**Crystals that contain oxygen: volume per atom and band gap**

Below are 12 crystals that contain oxygen with their volume per atom and band gap, each calculated with LDA using VASP.

```
crystal     structure  volume per atom (Å³)  band gap (eV)
SrTiO3         I4/mcm                 11.49            1.9
CdCu2O4        I4_1/a                 10.29            0.3
ZrO2           rutile                 12.50            3.6
La2AlRuO6      P4/mmm                 11.13            0.0
LaGaO3           R-3c                 11.39            4.0
ReSeO6         P6/mmm                 13.97            0.0
ScInCu2O4       P-3m1                 12.75            0.9
AlAgH2CO5        Imma                  9.46            2.4
NaCrO2           R-3m                  9.74            0.7
Rb4WSeO6           P3                 21.34            2.3
Sr3ZrHf2O9     P4/mmm                 13.56            3.5
Nb2O5            C2/m                 13.97            1.9
```

The volume per atom is largest for Rb4WSeO6 (21.34 Å³) and smallest for AlAgH2CO5 (9.46 Å³). The band gap does not follow the volume per atom in any clear way here. ZrO2 and ScInCu2O4 have nearly the same volume per atom (12.50 Å³ and 12.75 Å³) but clearly different band gap: 3.6 eV against 0.9 eV.